Calculations with r2SCAN, run in the unnamed plane-wave code, supply the volume per atom and formation energy of the 12 crystals that contain tungsten in the table. The calculations play no part in the mean atomic mass, which the formula already gives. Calculations of this kind do not show whether all of these crystals can be made, and some of them exist only on paper.

| crystal | structure | volume per atom (Å³) | mean atomic mass (u) | formation energy (eV/atom) |
|---|---|---|---|---|
| TiWCN | P4/mmm | 10.0 | 64.4 | -0.67 |
| Ta2WMoN4 | Amm2 | 10.5 | 87.2 | -0.82 |
| Ta3W2C5 | Immm | 10.8 | 97.1 | -0.35 |
| TaWN2 | P-6 | 11.2 | 98.2 | -0.78 |
| W3MoSi8 | Cmmm | 13.4 | 72.7 | -0.35 |
| WMo3O12 | Im-3m | 13.6 | 41.5 | -2.03 |
| Ti3WSi8 | Cm | 14.0 | 46.0 | -0.38 |
| W2SiGe | Cmmm | 14.9 | 117.1 | 0.41 |
| HfTi2WSi4 | Pm | 15.0 | 71.3 | -0.58 |
| Nb2PtIrW4 | Pm | 16.1 | 163.6 | -0.14 |
| TaW | CsCl type | 16.8 | 182.4 | -0.10 |
| TaWTe8 | P422 | 30.1 | 138.6 | -0.10 |

Crystals with a higher formation energy tend to have a higher mean atomic mass as well. One exception involves Ti3WSi8 and Ta2WMoN4. Although Ti3WSi8 has the higher formation energy, with -0.38 eV/atom against -0.82 eV/atom, its mean atomic mass of 46.0 u is lower than that of Ta2WMoN4, 87.2 u. The 3 crystals that contain molybdenum have a mean formation energy of -1.07 eV/atom, the others one of -0.30 eV/atom. At the top of the range in formation energy stands W2SiGe with 0.41 eV/atom. At the bottom stands WMo3O12 with -2.03 eV/atom.